The minimum direct gaps of crystals of space group R-3m from calculation

Calculations with PySCF at the LDA level supply the minimum direct gaps of the 7 crystals of space group R-3m assembled in the table. The geometries entering these calculations stem from an earlier relaxation with r2SCAN. Unlike the other entries, the mean atomic mass is taken from the formula rather than from the calculations.

| crystal | minimum direct gap (eV) | mean atomic mass (u) |
|---|---|---|
| B6As | 2.715 | 20 |
| B6P | 2.464 | 14 |
| B6Sb | 2.439 | 27 |
| KInS2 | 1.846 | 55 |
| KBiS2 | 1.583 | 78 |
| Sn2SeS3 | 0.648 | 69 |
| Ge5Te3Se2 | 0.266 | 90 |

Taken together, the entries show the minimum direct gap falling as the mean atomic mass grows in most cases, so that a higher mean atomic mass mostly goes with a smaller minimum direct gap. One pair that goes against it is B6As and B6P. Although B6As has the higher mean atomic mass, 20 u compared with 14 u, its minimum direct gap of 2.715 eV is larger than the 2.464 eV of B6P.

Replacing one element by the next heavier member of its group, as in B6P 2.464 eV, B6As 2.715 eV, B6Sb 2.439 eV, does not shift the minimum direct gap consistently in one direction. At one end of the range of minimum direct gaps stands B6As with 2.715 eV, at the other Ge5Te3Se2 with 0.266 eV. Averaged over the 3 crystals that contain boron, the minimum direct gap is 2.539 eV, while the other crystals average 1.086 eV.